### A table of density and volume per atom for crystals of two elements

The density and volume per atom shown for these 15 crystals of two elements are calculated values, obtained with r2SCAN+rVV10 in the unnamed code. The mean atomic mass column is read off the formula, not computed in the runs.

\begin{tabular}{lrrrr}
\hline
crystal & structure & density (g/cm³) & mean atomic mass (u) & volume per atom (Å³) \\
\hline
SiGe & zinc blende & 4.0 & 50 & 21.16 \\
GaAs & wurtzite & 5.3 & 72 & 22.50 \\
Nb4Te3 & R-3m & 8.4 & 108 & 21.19 \\
HfPt & CsCl type & 17.2 & 187 & 18.04 \\
PtSe2 & CdI2 type & 9.2 & 118 & 21.18 \\
InTe & R3m & 5.6 & 121 & 35.77 \\
CrB2 & P6\_3/mmc & 5.3 & 25 & 7.71 \\
Ti5V & P-62m & 4.9 & 48 & 16.50 \\
V2O5 & Pmmn & 3.5 & 26 & 12.33 \\
NiSe2 & CdI2 type & 6.6 & 72 & 18.15 \\
Ta2O5 & Pmmn & 7.6 & 63 & 13.74 \\
SnC & P3m1 & 6.8 & 65 & 15.95 \\
NiCu2 & fluorite & 7.9 & 62 & 13.00 \\
Si3Ge & R3m & 3.2 & 39 & 20.60 \\
InGe & zinc blende & 5.4 & 94 & 28.62 \\
\hline
\end{tabular}

Of all the crystals listed, InTe has the largest volume per atom (35.77 Å³) and CrB2 the smallest volume per atom (7.71 Å³). In most rows, mean atomic mass and volume per atom move together: a higher mean atomic mass usually comes with a larger volume per atom. HfPt and GaAs do not fit the pattern. The mean atomic mass of HfPt, 187 u, is higher than that of GaAs, 72 u, but its volume per atom is smaller: 18.04 Å³ versus 22.50 Å³. The same holds for Ta2O5 compared with Si3Ge. Although Ta2O5 has a higher mean atomic mass (63 u versus 39 u), its volume per atom of 13.74 Å³ is smaller than the value of 20.60 Å³ for Si3Ge.